# Results: elastic constant C11 and lattice parameter a for crystals of space group Im-3m that contain tungsten

The table below lists the elastic constant C11 and lattice parameter a of 6 crystals of space group Im-3m that contain tungsten, which I calculated with MACE-MPA-0 in MACE.

| crystal | C11 (GPa) | a (Å) |
|---|---|---|
| Fe7W | 275.86 | 5.7883 |
| Ta7W | 295.15 | 6.5940 |
| Nb7W | 301.78 | 6.5927 |
| CoW7 | 434.80 | 6.2896 |
| Nb3W5 | 511.38 | 6.4496 |
| TaW7 | 577.02 | 6.3849 |

I get the largest lattice parameter a for Ta7W, at 6.5940 Å, and the smallest lattice parameter a for Fe7W, at 5.7883 Å. The lattice parameter a and the elastic constant C11 do not appear to be related in any clear way here.